Included here are 8 crystals of space group I-4m2 that contain tellurium, each with its minimum optical phonon frequency, mean nearest-neighbour distance and formation energy. The calculations were carried out in UPET 0.3.1 at the PET-OMat-S level.

```
crystal      min. optical phonon at Γ (cm⁻¹)  mean nearest-neighbour distance (Å)  formation energy (eV/atom)
Mg5TeSe2S2                              46.5                               2.5641                       -1.22
Cd5TeSe4                                30.9                               2.7114                       -0.59
Ga2GeTe4                               -96.0                               2.7517                       -0.07
V2GeTe4                                -40.6                               2.7601                       -0.08
Mn2HgTe3                                29.4                               2.7684                       -0.12
GeP2Te4                               -150.6                               2.7799                        0.17
GeSb2Te2S2                            -184.4                               2.8111                       -0.01
GeBi2Te2Se2                           -121.0                               2.9401                       -0.11
```

- The values of formation energy span from -1.22 eV/atom (Mg5TeSe2S2) up to 0.17 eV/atom (GeP2Te4).
- In most cases, the entries with a higher minimum optical phonon frequency are those with a lower formation energy.
- One counter-example is Ga2GeTe4, whose minimum optical phonon frequency of -96.0 cm⁻¹ is higher than the -121.0 cm⁻¹ of GeBi2Te2Se2. Even so, its formation energy is higher, at -0.07 eV/atom compared with -0.11 eV/atom.
- Taking only the 5 crystals that contain germanium, the mean formation energy comes to -0.02 eV/atom. The other crystals give a mean of -0.64 eV/atom.

Negative values in the table of phonon frequencies denote imaginary frequencies, which indicate that the structure is not stable in this form.